For 15 crystals that contain oxygen, the mean nearest-neighbour distance and density were computed at the SevenNet-0 level with SevenNet. The table gives the results.

```json
[
  {"crystal": "HfTi3O8", "structure": "P-42m", "mean nearest-neighbour distance (Å)": 1.92, "density (g/cm³)": 6.1},
  {"crystal": "VGeO4", "structure": "Cmmm", "mean nearest-neighbour distance (Å)": 1.92, "density (g/cm³)": 5.2},
  {"crystal": "HfTi3O8", "structure": "P2/m", "mean nearest-neighbour distance (Å)": 1.99, "density (g/cm³)": 5.6},
  {"crystal": "YTaO4", "structure": "P2/c", "mean nearest-neighbour distance (Å)": 1.99, "density (g/cm³)": 7.3},
  {"crystal": "GaCd2AgO4", "structure": "Aem2", "mean nearest-neighbour distance (Å)": 2.02, "density (g/cm³)": 6.2},
  {"crystal": "Na2TaNbO6", "structure": "R3", "mean nearest-neighbour distance (Å)": 2.03, "density (g/cm³)": 5.6},
  {"crystal": "LuTaO4", "structure": "Cmmm", "mean nearest-neighbour distance (Å)": 2.03, "density (g/cm³)": 8.9},
  {"crystal": "NaTaO3", "structure": "Pnma", "mean nearest-neighbour distance (Å)": 2.09, "density (g/cm³)": 6.9},
  {"crystal": "SrZr2PbO6", "structure": "Pmm2", "mean nearest-neighbour distance (Å)": 2.15, "density (g/cm³)": 6.3},
  {"crystal": "Ba2SrTi3O9", "structure": "P-3m1", "mean nearest-neighbour distance (Å)": 2.17, "density (g/cm³)": 5.6},
  {"crystal": "BaSrZn2O4", "structure": "Amm2", "mean nearest-neighbour distance (Å)": 2.18, "density (g/cm³)": 5.7},
  {"crystal": "HfPbO3", "structure": "Pnma", "mean nearest-neighbour distance (Å)": 2.20, "density (g/cm³)": 10.2},
  {"crystal": "Na2Mg2CO", "structure": "R3m", "mean nearest-neighbour distance (Å)": 2.35, "density (g/cm³)": 2.2},
  {"crystal": "LiBiO2", "structure": "R-3m", "mean nearest-neighbour distance (Å)": 2.38, "density (g/cm³)": 7.5},
  {"crystal": "Rb3K3Cu2O2", "structure": "P-4m2", "mean nearest-neighbour distance (Å)": 2.96, "density (g/cm³)": 2.6}
]
```

Knowing the density of a crystal here says little about its mean nearest-neighbour distance.